**Defect formation energy and maximum shift of a host atom calculated for point defects in crystals that contain gallium**

For 11 point defects in crystals that contain gallium, we calculated the defect formation energy and maximum shift of a host atom with PET-MAD-S 1.6, using UPET. The results are collected in the table below.

```
crystal      crystal structure                                                                        defect  defect formation energy (eV)  max. shift of a host atom (Å)
Ga3SbAsP                  P3m1                                             Li interstitial, cell of 25 atoms                         -0.22                          0.087
GaInSbAs                   R3m                                           As-on-Sb antisite, cell of 28 atoms                         -0.50                          0.138
SrGa2Te4                  Cccm                                                  Sr vacancy, cell of 27 atoms                          5.68                          0.067
Al2Ga2AsN3                P3m1                             Ga-on-Al antisite (4-fold site), cell of 32 atoms                          1.77                          0.052
AlGaPN                    Pmm2    P-on-N antisite, −0.5% biaxial strain in the (001) plane, cell of 32 atoms                          0.38                          0.333
AlGaIn2Sb4                 R3m                                                  Al vacancy, cell of 31 atoms                          2.55                          0.466
AlGaIn2N4                  I-4                                           In-on-Ga antisite, cell of 32 atoms                          1.37                          0.161
GaRu                    P4/mmm  Ru-on-Ga antisite, −1.5% biaxial strain in the (001) plane, cell of 32 atoms                          2.38                          0.015
Ga4In3Sb6As                 Cm                                    In vacancy (site 3 of 3), cell of 27 atoms                          2.39                          0.419
GaIn4AsP4                  R3m                              As-on-P antisite (site 1 of 4), cell of 30 atoms                          0.04                          0.071
AlGaCu            half-Heusler                                                  Cu vacancy, cell of 23 atoms                          1.23                          0.118
```

The largest maximum shift of a host atom in the table belongs to the Al vacancy in AlGaIn2Sb4 (0.466 Å), and the smallest to the Ru-on-Ga antisite in GaRu (0.015 Å). No systematic connection between the maximum shift of a host atom and the defect formation energy is apparent in these results. Averaged over the 4 crystals that contain antimony, the maximum shift of a host atom is 0.278 Å. For the remaining crystals, the average is 0.117 Å. Each defect is neutral, and its energy is defined for atoms exchanged with the pure elements.